Here we compare Debye temperature and maximum zone-centre phonon frequency without LO shift for 7 crystals that contain copper. The values come from calculations with MACE-MPA-0, run in MACE. Unlike the other values, the mean atomic mass is not computed. It is read off the formula.

```
crystal               mean atomic mass (u)  elastic Debye temperature (K)  max. phonon at Γ, no LO shift (cm⁻¹)
InCu2Au2Sb (I4mm)                   126.27                            169                                   157
Cu3Au3Sn5Sb (P3m1)                  124.74                            162                                   201
Cu4Hg2GeSnTe8 (Amm2)                116.72                            169                                   185
TiCuRuW (P4mm)                       99.08                            338                                   224
Ti2CuAg (P4mm)                       66.79                            313                                   280
Cu3SbS4 (P-43m)                      55.08                            248                                   278
AlInCu2O4 (P2/m)                     41.61                            441                                   655
```

Compare the two ends. AlInCu2O4 shows the highest Debye temperature, 441 K. Cu3Au3Sn5Sb shows the lowest Debye temperature, 162 K. Crystals with a higher Debye temperature mostly have a lower mean atomic mass. The trend is not strict. Take TiCuRuW and Cu3SbS4. TiCuRuW has the higher Debye temperature, 338 K against 248 K. But its mean atomic mass is higher, 99.08 u against 55.08 u. Split the table in two. The 3 crystals that contain antimony average 193 K in Debye temperature, the others 315 K.